Sheets that contain bromine: computed energy above the bulk, effective hole mass and minimum direct gap

We calculated the energy above the bulk, effective hole mass and minimum direct gap of 8 sheets that contain bromine. The method was PBE+D3(BJ), and the program was VASP. The results are in the table.

```
crystal	form	energy above the bulk (J/m²)	hole mass (mₑ)	minimum direct gap (eV)
WPBr	single layer	1.0	0.6	0.42
CuTeBr	single layer	0.4	3.9	0.86
ScNbBr2N2	single layer	0.3	0.3	0.86
ZrHf2TiBr4N4	2 layers	0.3	0.4	1.11
GaAgBr4	single layer	0.2	0.9	1.43
Cd3HgBr3Cl5	2 layers	0.2	1.0	2.55
MgZnBr4	single layer	0.2	0.8	3.61
YBr3	2 layers	0.2	1.8	3.84
```

We saw a tendency in the table. Where the minimum direct gap was larger, the energy above the bulk was mostly lower.